Table of volume per atom, minimum direct gap and effective electron mass for crystals that contain germanium

This table collects our optB88-vdW results for the volume per atom, minimum direct gap and effective electron mass of 16 crystals that contain germanium. We run all calculations in CP2K.

| crystal | structure | volume per atom (Å³) | minimum direct gap (eV) | electron mass (mₑ) |
|---|---|---|---|---|
| Si3GeO8 | P2/m | 8.439 | 3.5 | 0.436 |
| Si2GeSnO8 | Imm2 | 9.620 | 2.2 | 0.281 |
| Ge3SnO8 | P2 | 10.289 | 1.1 | 0.168 |
| Si3Ge3N8 | P-6 | 11.617 | 3.0 | 0.363 |
| Hf3GeO8 | P2/m | 11.837 | 2.4 | 0.562 |
| GeSn3O8 | P2/m | 12.005 | 0.4 | 0.138 |
| GeO2 | C2/c | 14.957 | 3.4 | 0.446 |
| GeO2 | P6_222 | 16.628 | 3.0 | 0.382 |
| GeO2 | Fd-3m | 21.356 | 2.5 | 0.323 |
| Ge5Te2SeS2 | I4mm | 25.490 | 0.7 | 0.258 |
| SrGeCl4 | P4/nmm | 25.614 | 3.3 | 0.600 |
| CdGe2Cl6 | P-3m1 | 25.684 | 2.7 | 0.481 |
| Ge4PbTe2Se3 | R3m | 27.966 | 0.8 | 0.222 |
| CsGeCl3 | cubic perovskite | 29.864 | 1.1 | 0.194 |
| Ba3GeS4 | Pm-3m | 31.206 | 1.5 | 0.228 |
| GeBi2Sb2Te7 | P3m1 | 34.498 | 0.4 | 0.130 |

Crystals with a larger effective electron mass mostly have a larger minimum direct gap as well. Hf3GeO8 and Si3Ge3N8 go against this tendency: Hf3GeO8 has the larger effective electron mass (0.562 mₑ against 0.363 mₑ), yet its minimum direct gap is smaller, 2.4 eV against 3.0 eV. Averaged over the 3 crystals that contain tellurium, the minimum direct gap is 0.6 eV, against 2.3 eV for the remaining crystals.